## Maximum atomic spin moment and gap between filled and empty levels for point defects in crystals that contain oxygen

The table lists maximum atomic spin moment and gap between filled and empty levels for 7 point defects in crystals that contain oxygen, calculated with HSE06 in VASP 6.6.1. The structures used here were relaxed with PBEsol in advance.

```
crystal    crystal structure                      defect  max. spin moment of an atom (μB)  gap between filled and empty levels (eV)
BaTiO3                   R3m  In-doped, cell of 35 atoms                              0.09                                     0.000
GeO2                P4_12_12                      25% Ga                              0.24                                     0.000
AlGaO3                   R32  Pb-doped, cell of 40 atoms                              0.25                                     1.047
TiO2                P4_2/mnm   P-doped, cell of 24 atoms                              0.38                                     1.643
BaSrTi2O6               I4mm                     8.33% N                              0.63                                     0.000
CaVO2                   C2/m  Ti-doped, cell of 32 atoms                              2.53                                     1.459
NiO                     R-3m  Mn-doped, cell of 28 atoms                              4.47                                     3.310
```

As gap between filled and empty levels rises, maximum atomic spin moment mostly rises too. Against this tendency, the gap between filled and empty levels of Pb-doped AlGaO3 exceeds that of BaSrTi2O6 with 8.33% N (1.047 eV against 0.000 eV), while its maximum atomic spin moment is smaller: 0.25 μB against 0.63 μB.